### In-plane Young's modulus and mean nearest-neighbour distance of sheets that contain gallium

The table below lists the in-plane Young's modulus and mean nearest-neighbour distance of 8 sheets that contain gallium, all calculated with SevenNet-l3i5 in SevenNet.

```
crystal	in-plane Young's modulus (N/m)	mean nearest-neighbour distance (Å)
GaInO2	60	2.061
GaS	59	2.359
GaInS2	41	2.457
GaSe	47	2.486
Ga5InSe6	45	2.504
GaTe	40	2.589
GaIn5Se6	41	2.627
GaInTe2	35	2.726
```

Across the table, the mean nearest-neighbour distance was generally smaller for crystals whose in-plane Young's modulus was higher. Ga5InSe6 did not follow this tendency. Its in-plane Young's modulus was higher than that of GaInS2 (45 N/m against 41 N/m), yet its mean nearest-neighbour distance was larger, at 2.504 Å against 2.457 Å. In this set, the mean nearest-neighbour distance was largest for GaInTe2, with 2.726 Å, and smallest for GaInO2, with 2.061 Å.